Table of change in volume per atom and substitution energy: magnesium-doped crystals

The table below lists the change in volume per atom and substitution energy of 10 magnesium-doped crystals, all calculated with PET-OMat-S in UPET.

\begin{tabular}{lrrrr}
\hline
crystal & crystal structure & defect & change in volume (\%) & substitution energy (eV) \\
\hline
CdS & zinc blende & Mg-doped, cell of 32 atoms & -0.8 & -1.53 \\
AlF3 & ReO3 type & Mg-doped, cell of 32 atoms & 0.7 & 3.28 \\
GaCuTe2 & R3m & Mg-doped, cell of 28 atoms & 2.8 & -0.96 \\
K2SnAs2S6 & P-3 & Mg-doped, cell of 33 atoms & -1.4 & -0.74 \\
CdCu2SnTe4 & I-42m & Mg-doped, cell of 32 atoms & 2.3 & -1.09 \\
CaCuP & P6\_3/mmc & Mg-doped, cell of 24 atoms & 2.6 & 0.72 \\
Si7Ge & R-3m & Mg-doped, cell of 32 atoms & 1.7 & 0.09 \\
ZnCu2GeSe4 & I-42m & Mg-doped, cell of 32 atoms & 2.2 & -1.35 \\
Zn3Al5 & P2/m & Mg-doped, cell of 32 atoms & 1.2 & -0.07 \\
NaTiCu3Se4 & P-43m & Mg-doped, cell of 36 atoms & -1.7 & 0.61 \\
\hline
\end{tabular}

The highest substitution energy in the table belongs to Mg-doped AlF3 (3.28 eV), and the lowest to Mg-doped CdS (-1.53 eV). Sorting by change in volume per atom does not bring the substitution energy into any recognisable order here. Neutral defects throughout. The energies assume atoms are exchanged with the pure elements.